## Table of minimum optical phonon frequency, elastic constant C44, volume per atom and elastic constant C13 for crystals that contain platinum

The calculations used PET-OMat-S as implemented in UPET 0.3.1. They were carried out for 7 crystals that contain platinum. The table gives the resulting minimum optical phonon frequency, elastic constant C44, volume per atom and elastic constant C13.

\begin{tabular}{lrrrrr}
\hline
crystal & structure & min. optical phonon at Γ (cm⁻¹) & C44 (GPa) & volume per atom (Å³) & C13 (GPa) \\
\hline
MnNi6Pt & P4/mmm & 117 & 116.5 & 11.703 & 147 \\
TiNiPtRu & P4mm & 103 & 89.9 & 14.048 & 192 \\
Co2Ni2Pt & R-3m & 69 & 83.7 & 12.097 & 97 \\
FeNi7Pt6 & P4/mmm & 44 & 109.5 & 13.074 & 185 \\
LuCd2Pt & P4/mmm & 32 & 26.5 & 20.885 & 52 \\
Pt4SiGe & P-6m2 & -150 & 49.0 & 15.596 & 147 \\
PtRu7 & P4/mmm & -206 & 112.8 & 14.478 & 188 \\
\hline
\end{tabular}

No crystal in the table exceeds the volume per atom of LuCd2Pt, which is 20.885 Å³. None falls below that of MnNi6Pt, which is 11.703 Å³. The volume per atom and the minimum optical phonon frequency tend to move in opposite directions. This holds for most entries. An exception appears with LuCd2Pt and PtRu7. With 20.885 Å³, LuCd2Pt has the larger volume per atom, while PtRu7 has 14.478 Å³. The minimum optical phonon frequency of LuCd2Pt, 32 cm⁻¹, is higher than the -206 cm⁻¹ of PtRu7. The mean volume per atom is 12.730 Å³ for the 4 crystals that contain nickel. For the rest it is 16.986 Å³. In the table, a minus sign marks a frequency as imaginary. Any imaginary frequency means the structure is not stable as given.